## Computed density of states near the Fermi level and distance to the site's neighbours of point defects in crystals that contain lanthanum

Calculated values of density of states near the Fermi level and distance to the site's neighbours follow for 8 point defects in crystals that contain lanthanum. Method: PBEsol. Program: VASP.

```
crystal	crystal structure	defect	DOS within 0.4 eV of the Fermi level (states/eV per atom)	mean distance to neighbours (Å)
LaAgSb2	P4/nmm	6.25% Bi	0.29	2.92
La3Al11	Immm	16.7% Hf	0.41	3.34
LaRh2B2C	I4/mmm	Ce-doped, cell of 30 atoms	0.47	2.63
LaFeO3	R-3c	12.5% Cd	0.51	2.62
LaInPd2	P6_3/mmc	Sn-doped, cell of 32 atoms	0.54	2.76
LaRh3B	Pm-3m	12.5% Al	0.60	2.29
LaTe	rock salt	Cl-doped, cell of 32 atoms	0.68	3.07
LaIr2	cubic Laves	Hf-doped, cell of 24 atoms	0.73	3.13
```

There is no clear trend between the density of states near the Fermi level and the distance to the site's neighbours here. Hf-doped LaIr2 has the highest density of states near the Fermi level in the table, at 0.73 states/eV per atom. LaAgSb2 with 6.25% Bi has the lowest, at 0.29 states/eV per atom.